## The formation energy, volume per atom and band gap of crystals of space group Fmm2 that contain germanium

The table below lists the formation energy, volume per atom and band gap of 11 crystals of space group Fmm2 that contain germanium, calculated with r2SCAN in VASP 6.6.1.

```
crystal	formation energy (eV/atom)	volume per atom (Å³)	band gap (eV)
Si3GeO8	-2.69	18.319	5.505
Lu3GeN3O2	-2.06	11.967	3.011
Y3GeN3O2	-2.13	12.594	2.724
Li2ZnGeSe2S2	-0.96	21.277	1.714
ZnAg2GeSe2S2	-0.41	23.067	0.416
ZnCu2GeSe2S2	-0.50	20.090	0.400
W2MoSi4Ge2	-0.20	13.960	0.000
W3Si4Ge2	-0.14	13.970	0.000
Ta3Si4Ge2	-0.27	15.046	0.000
Cu2HgGeTe2S2	-0.22	24.183	0.000
ZnAu2GeSe2S2	-0.25	22.784	0.000
```

- Consider ZnCu2GeSe2S2 0.400 eV, ZnAg2GeSe2S2 0.416 eV, ZnAu2GeSe2S2 0.000 eV. Here one element moves down its group of the periodic table, and the band gap goes up at some steps and down at others.
- On the whole, crystals with a larger band gap tend to have a lower formation energy, although the trend is not without exceptions.
- Looking closely, Lu3GeN3O2 and Y3GeN3O2 do not fit the pattern. The band gap is 3.011 eV for Lu3GeN3O2 and 2.724 eV for Y3GeN3O2, while the formation energy is -2.06 eV/atom for Lu3GeN3O2 and -2.13 eV/atom for Y3GeN3O2, so the formation energy of Lu3GeN3O2 is higher.
- Among the crystals, 3 contain oxygen. Their band gap averages 3.747 eV, and that of the others averages 0.316 eV.